Here we have 9 crystals of space group R-3m that contain boron, and for each of them the density and transverse speed of sound as calculated with PBEsol. The calculations were run in VASP 6.6.1.

<table>
<tr><th>crystal</th><th>density (g/cm³)</th><th>transverse speed of sound (km/s)</th></tr>
<tr><td>B</td><td>2.5</td><td>9.02</td></tr>
<tr><td>Ti2NbB6</td><td>5.4</td><td>6.85</td></tr>
<tr><td>Zr2TiB6</td><td>5.7</td><td>6.55</td></tr>
<tr><td>Zr2VB6</td><td>5.9</td><td>6.20</td></tr>
<tr><td>Zr2NbB6</td><td>6.5</td><td>6.03</td></tr>
<tr><td>Zr2TaB6</td><td>8.2</td><td>5.34</td></tr>
<tr><td>TaMo2B6</td><td>9.2</td><td>4.42</td></tr>
<tr><td>ZrTa2B6</td><td>10.2</td><td>4.72</td></tr>
<tr><td>Ta2WB6</td><td>12.6</td><td>3.83</td></tr>
</table>

The density and the transverse speed of sound tend to run against each other. Where the density is higher, the transverse speed of sound is mostly lower. The tendency does not always hold. For ZrTa2B6 the density is 10.2 g/cm³, for TaMo2B6 it is 9.2 g/cm³. The transverse speed of sound of ZrTa2B6 is 4.72 km/s, which is higher than the 4.42 km/s of TaMo2B6. The mean transverse speed of sound is 4.58 km/s for the 4 crystals that contain tantalum and 6.93 km/s for all the others.